**Volume per atom and formation energy of crystals that contain erbium**

This table covers 15 crystals that contain erbium. It gives their volume per atom and formation energy, calculated with PBE. The program was VASP. The mean atomic mass is not a calculated result. It follows from the formula.

```
crystal	structure	volume per atom (Å³)	mean atomic mass (u)	formation energy (eV/atom)
Er3V2MnGe6	Cmmm	18.0	91.20	-0.54
ErNiGe2	Immm	17.5	92.80	-0.69
ErMn6Si3P	P-6m2	13.3	55.65	-0.51
Dy2ErCo13B2	P6/mmm	12.7	71.11	-0.25
Er2Mn2Ge3	Cmcm	18.2	94.61	-0.50
ErNi4B	P6/mmm	12.2	68.81	-0.51
Er9Fe10Ge10	Immm	17.3	96.21	-0.55
ErCoGe3	Cmmm	18.0	88.82	-0.51
ErTlTeSe	R3m	32.1	144.55	-1.18
ErFe10Mo2	Immm	13.2	70.59	-0.02
ErV4SiGe	Pnnm	16.4	67.39	-0.28
ErTl4Co	Cmcm	25.0	173.95	0.09
ErMnAs3	Pbcm	18.6	89.39	-0.67
Er3GaNiS7	P6_3	20.0	71.22	-1.75
RbErFe4As4	Cmmm	17.7	77.58	-0.29
```

In most cases a larger volume per atom goes with a higher mean atomic mass. This is a tendency, not a law. An exception: Er3GaNiS7 has a larger volume per atom than Er9Fe10Ge10 (20.0 Å³ against 17.3 Å³). Its mean atomic mass is lower all the same (71.22 u against 96.21 u).